In what follows, 7 point defects in crystals that contain sulfur are compared by their density of states near the Fermi level, maximum shift of a host atom, defect formation energy and outward shift of the neighbours, all calculated with PBEsol in VASP.

| crystal | crystal structure | defect | DOS within 0.4 eV of the Fermi level (states/eV per atom) | max. shift of a host atom (Å) | defect formation energy (eV) | mean outward shift of neighbours (Å) |
|---|---|---|---|---|---|---|
| Co2NiS4 | spinel | S-on-Ni antisite, cell of 28 atoms | 0.538 | 0.227 | 3.2 | 0.190 |
| CuAsS | Pnma | Cu-on-S antisite, cell of 24 atoms | 0.174 | 0.317 | 2.7 | 0.140 |
| CsCu4S3 | P4/mmm | Cs vacancy, cell of 31 atoms | 0.550 | 0.032 | 2.3 | 0.004 |
| Al4FeHgS8 | F-43m | S vacancy (next to 3 Al and 1 Hg), cell of 27 atoms | 0.211 | 1.453 | 1.5 | −0.274 |
| Sn4Te3S5 | Cm | S vacancy (site 2 of 4), cell of 23 atoms | 0.284 | 0.525 | 1.2 | 0.065 |
| NiSbS | P2_13 | Sb-on-S antisite, cell of 24 atoms | 0.424 | 0.158 | 1.2 | 0.138 |
| Pt3Se4S2 | C2/m | Pt-on-S antisite, cell of 27 atoms | 0.226 | 0.263 | 0.6 | −0.024 |

In general, a larger maximum shift of a host atom goes with a lower density of states near the Fermi level, though not in every case. For the S-on-Ni antisite in Co2NiS4, the maximum shift of a host atom of 0.227 Å exceeds the 0.158 Å of the Sb-on-S antisite in NiSbS, yet its density of states near the Fermi level is higher, 0.538 states/eV per atom against 0.424 states/eV per atom, contrary to the trend. At the top of the range in maximum shift of a host atom stands the S vacancy in Al4FeHgS8 with 1.453 Å, while the Cs vacancy in CsCu4S3, with 0.032 Å, sits at the bottom.

Defect energies refer to neutral defects, with atoms exchanged with the pure elements.